### Minimum direct gaps of crystals that contain nitrogen from calculation

Using GPAW with PBE, we calculated the minimum direct gaps of 9 crystals that contain nitrogen, and the results are collected in the table. Geometries come from an earlier relaxation with PBEsol. Only the formula is needed for the mean atomic mass, so it is not a result of the calculations.

```
crystal     structure  minimum direct gap (eV)  mean atomic mass (u)
AlGa4InN6          Cm                      1.5                 42.06
Sc2GaN3        I4/mmm                      0.5                 33.61
GaAl3N4          C2/m                      2.8                 25.84
Si2CN4           Aea2                      4.4                 17.74
ScAl2N3        P6_3mc                      3.3                 23.49
ScAl6GaN8        C2/m                      2.9                 24.29
ScAl3N4            Cm                      3.8                 22.74
Sc3Al2InN6       P3m1                      1.4                 32.31
Ga2AsN             Cm                      0.5                 57.09
```

Averaged over the 5 crystals that contain gallium, the minimum direct gap is 1.6 eV. For the rest, it is 3.2 eV. As a rule, though not always, the entries with a larger minimum direct gap show a lower mean atomic mass. AlGa4InN6 and Sc2GaN3 run against this tendency: AlGa4InN6 has the larger minimum direct gap of the two (1.5 eV against 0.5 eV), yet its mean atomic mass is higher (42.06 u against 33.61 u).